Listed below are the density and mean nearest-neighbour distance of 15 crystals that contain phosphorus, as calculated with optB88-vdW using CP2K 2026.2. The mean atomic mass is given for reference and is derived from the chemical formula alone. Whether every one of these crystals can be synthesised cannot be determined from such calculations, and some are known only as hypothetical structures.

| crystal | structure | density (g/cm³) | mean atomic mass (u) | mean nearest-neighbour distance (Å) |
|---|---|---|---|---|
| Li2CuP | P6_3/mmc | 3.28 | 27.10 | 2.45 |
| Y4AsPS3 | P-6m2 | 4.11 | 61.97 | 2.74 |
| In2SbP | P3m1 | 5.01 | 95.59 | 2.67 |
| AgPN2 | I-42d | 6.13 | 41.71 | 1.85 |
| In2AsP | F-43m | 4.92 | 83.88 | 2.62 |
| Cd3P2 | Pn-3m | 5.30 | 79.84 | 2.73 |
| Al4Sb2PN | R3m | 3.66 | 49.55 | 2.33 |
| Ca2As5P | Cm | 4.33 | 60.72 | 2.57 |
| Nb3AsP2 | Cc | 6.80 | 69.26 | 2.56 |
| In8SbAs6P | Cm | 5.19 | 95.05 | 2.67 |
| PdP2 | C2/c | 5.40 | 56.12 | 2.28 |
| Lu3InP | Pm-3m | 8.52 | 134.14 | 2.75 |
| CaP3 | C2/m | 2.71 | 33.25 | 2.39 |
| Al5In2As6P | Cm | 4.06 | 60.36 | 2.48 |
| In7Sb2P5 | R3m | 4.83 | 85.87 | 2.63 |

The mean nearest-neighbour distance ranges from 1.85 Å for AgPN2 to 2.75 Å for Lu3InP. The mean atomic masses and mean nearest-neighbour distances in the table are broadly correlated: crystals with a higher mean atomic mass mostly show a larger mean nearest-neighbour distance. An exception to this trend is In7Sb2P5: its mean atomic mass is higher than that of Y4AsPS3 (85.87 u vs 61.97 u), yet its mean nearest-neighbour distance is smaller (2.63 Å vs 2.74 Å). A further exception is found for PdP2 and Li2CuP: PdP2 has the higher mean atomic mass of the two (56.12 u against 27.10 u), yet its mean nearest-neighbour distance (2.28 Å) is smaller than that of Li2CuP (2.45 Å).